**Table of distance to the site's neighbours and change in volume per atom for point defects in crystals that contain selenium**

I calculated the distance to the site's neighbours and change in volume per atom of 10 point defects in crystals that contain selenium with PBE, using Quantum ESPRESSO, and the values are collected in the table below.

| crystal | crystal structure | defect | mean distance to neighbours (Å) | change in volume (%) |
|---|---|---|---|---|
| ZnHgTeSe | Pmm2 | 25% I | 3.0280 | 3.25 |
| Zn2SeS | P-4m2 | Sb-doped, cell of 32 atoms | 2.5953 | 2.26 |
| InAgSe2 | I-42d | Sn-doped, cell of 32 atoms | 2.7113 | 0.74 |
| MgSe | rock salt | As-doped, cell of 54 atoms | 2.7408 | 0.14 |
| KNaLi2Se2 | P4mm | 6.25% P, +1% biaxial strain in the (001) plane | 2.6296 | 0.03 |
| Hg6TeSe2S3 | P3m1 | 16.7% P | 2.5520 | −0.49 |
| Cd2HgSeS2 | P3m1 | Al-doped, cell of 24 atoms | 2.3359 | −0.73 |
| InSe | rock salt | Al-doped, cell of 32 atoms | 2.6779 | −0.73 |
| MnSe | NiAs type | Co-doped, cell of 36 atoms | 2.6258 | −1.37 |
| Zn4TeSe3 | P-43m | P-doped, cell of 32 atoms | 2.3164 | −2.39 |

ZnHgTeSe with 25% I comes out on top in change in volume per atom at 3.25 %, while P-doped Zn4TeSe3 sits at the bottom with −2.39 %. I see a general trend: a larger change in volume per atom usually comes with a larger distance to the site's neighbours. One case that goes against this is Sb-doped Zn2SeS and Al-doped InSe: Sb-doped Zn2SeS has the larger change in volume per atom of the two (2.26 % against −0.73 %), yet its distance to the site's neighbours of 2.5953 Å is smaller than the 2.6779 Å of Al-doped InSe. Hg6TeSe2S3 with 16.7% P is another exception: its change in volume per atom is larger than that of Co-doped MnSe (−0.49 % against −1.37 %), yet its distance to the site's neighbours is smaller (2.5520 Å against 2.6258 Å).